# Results for crystals of space group I-42m: maximum zone-centre phonon frequency without LO shift, transverse speed of sound and elastic constant C12

The table lists 17 crystals of space group I-42m with their maximum zone-centre phonon frequency without LO shift, transverse speed of sound and elastic constant C12. All values were calculated with PET-OMat-S in UPET 0.3.1.

| crystal | max. phonon at Γ, no LO shift (cm⁻¹) | transverse speed of sound (km/s) | C12 (GPa) |
|---|---|---|---|
| BeAl2SiN4 | 789.6 | 6.663 | 141.31 |
| HfZnGa2N4 | 711.2 | 3.032 | 120.49 |
| BeCd3O4 | 610.4 | 2.270 | 100.37 |
| Mg3BeO4 | 629.7 | 5.015 | 97.93 |
| BeHg3O4 | 626.0 | 1.363 | 92.80 |
| HfCoCu2Se4 | 224.2 | 1.482 | 62.61 |
| TaCu3Se4 | 253.9 | 1.623 | 57.30 |
| BeAl2SiP4 | 549.0 | 4.897 | 56.00 |
| Mg2AlCuS4 | 410.7 | 3.109 | 54.39 |
| Mg2AlCuSe4 | 337.4 | 2.390 | 44.08 |
| Ag3PTe4 | 274.9 | 1.409 | 37.02 |
| CdCu2PbTe4 | 160.7 | 1.460 | 35.19 |
| Zn2AlAgTe4 | 300.2 | 1.865 | 34.34 |
| CoCu2GeTe4 | 215.8 | 1.520 | 33.58 |
| Mg2AlCuTe4 | 292.4 | 1.978 | 31.67 |
| LiGa2CuTe4 | 351.7 | 1.891 | 30.38 |
| Li2CdGeTe4 | 324.9 | 1.600 | 25.12 |

In general, a higher maximum zone-centre phonon frequency without LO shift goes with a higher transverse speed of sound. BeHg3O4 and Mg2AlCuTe4 break the tendency. With 626.0 cm⁻¹, BeHg3O4 has a higher maximum zone-centre phonon frequency without LO shift than Mg2AlCuTe4, which has 292.4 cm⁻¹. Yet the transverse speed of sound of BeHg3O4, 1.363 km/s, is lower than that of Mg2AlCuTe4, 1.978 km/s. Mg3BeO4 and BeHg3O4 are close in maximum zone-centre phonon frequency without LO shift, at 629.7 cm⁻¹ and 626.0 cm⁻¹. In transverse speed of sound they are far apart, at 5.015 km/s and 1.363 km/s. The 5 crystals that contain beryllium have a mean maximum zone-centre phonon frequency without LO shift of 640.9 cm⁻¹. The others have a mean of 321.5 cm⁻¹.